I calculated the lattice parameter b and density of 14 crystals of space group Aem2 that contain arsenic with PBEsol in VASP and list the results in the table below.

| crystal | b (Å) | density (g/cm³) |
|---|---|---|
| Al4SbAs2P | 8.1307 | 3.6 |
| Al2Ga2SbAs2P | 8.1101 | 4.4 |
| MgGa2SiAs4 | 7.9770 | 4.4 |
| MgZnSn2As4 | 8.4067 | 4.9 |
| MgIn2SnAs4 | 8.5709 | 5.0 |
| CdSiAs2 | 8.2015 | 5.0 |
| Zn2GeSnAs4 | 8.1539 | 5.4 |
| GaInAs2 | 8.3047 | 5.5 |
| CdGeAs2 | 8.3524 | 5.5 |
| Cd2GeSnAs4 | 8.4767 | 5.6 |
| CdSnAs2 | 8.6413 | 5.6 |
| GaIn3Sb3As | 8.9293 | 5.6 |
| CuAg2AsSe4 | 8.8168 | 5.9 |
| CdPbAs2 | 8.7657 | 6.6 |

A higher density mostly goes along with a larger lattice parameter b in this set. An exception is found for Zn2GeSnAs4 and MgZnSn2As4: the density of Zn2GeSnAs4 is higher (5.4 g/cm³ against 4.9 g/cm³), yet its lattice parameter b is smaller (8.1539 Å against 8.4067 Å). GaInAs2 is a further exception: its density is higher than that of MgIn2SnAs4 (5.5 g/cm³ against 5.0 g/cm³), yet its lattice parameter b is smaller than that of MgIn2SnAs4 (8.3047 Å against 8.5709 Å). The series CdSiAs2 5.0 g/cm³, CdGeAs2 5.5 g/cm³, CdSnAs2 5.6 g/cm³, CdPbAs2 6.6 g/cm³ shows a steady rise in density from one member to the next.